The change in volume per atom, substitution energy and maximum gap near the Fermi level of aluminium-doped crystals that contain oxygen from calculation

For 8 aluminium-doped crystals that contain oxygen I computed the change in volume per atom, substitution energy and maximum gap near the Fermi level with r2SCAN. The calculations were carried out in the unnamed code, and the table summarizes the results.

| crystal | crystal structure | defect | change in volume (%) | substitution energy (eV) | max. gap near the Fermi level (eV) |
|---|---|---|---|---|---|
| InCuO2 | R-3m | Al-doped, cell of 28 atoms | -4.300 | -3.29 | 0.8 |
| YGaO3 | Pnma | Al-doped, cell of 40 atoms | -0.859 | -3.10 | 5.0 |
| InGaZnO4 | R3m | Al-doped, cell of 49 atoms | 0.091 | -2.96 | 1.9 |
| MgZn5O6 | P3m1 | Al-doped, cell of 36 atoms | -0.010 | -2.60 | 1.4 |
| MgZnO2 | R-3m | Al-doped, cell of 32 atoms | 0.835 | -1.18 | 2.8 |
| Hf3SiO8 | Immm | Al-doped, cell of 48 atoms | 1.048 | 0.66 | 3.5 |
| Y2O3 | P-3m1 | Al-doped, cell of 45 atoms | -0.492 | 1.94 | 4.8 |
| ZrTi2Pb3O9 | Cmm2 | Al-doped, cell of 30 atoms | -1.167 | 3.07 | 2.5 |

Across this set, the maximum gap near the Fermi level does not follow the change in volume per atom in any clear way. The 3 crystals that contain zinc have a mean change in volume per atom of 0.305 %, compared with -1.154 % for the remaining ones. The defects considered here carry no charge. Their energies are referenced to the pure elements, with which atoms are exchanged.